### Calculated density and volume per atom for crystals of three elements

For 6 crystals of three elements the table gives density and volume per atom. The numbers were calculated with PBE, run in VASP 6.6.1. Unlike the other columns, the mean atomic mass is fixed by the formula rather than calculated.

| crystal | structure | density (g/cm³) | mean atomic mass (u) | volume per atom (Å³) |
|---|---|---|---|---|
| ScB2N3 | P-3m1 | 4.1 | 18 | 7.4 |
| ZnCuH3 | cubic perovskite | 5.0 | 26 | 8.8 |
| HfTeSe5 | P4/mmm | 6.9 | 100 | 24.2 |
| ZnCdSe2 | Pmc2_1 | 5.3 | 84 | 26.5 |
| HfNb3F | P-6m2 | 8.2 | 95 | 19.4 |
| BiTe3O2 | P-4m2 | 6.8 | 104 | 25.5 |

Crystals with a higher mean atomic mass tend to have a larger volume per atom as well, though not in every case. Compare HfTeSe5 and ZnCdSe2. The mean atomic mass of HfTeSe5 is higher (100 u against 84 u), but its volume per atom is smaller (24.2 Å³ against 26.5 Å³). The volume per atom spans from ScB2N3, at 7.4 Å³, to ZnCdSe2, at 26.5 Å³.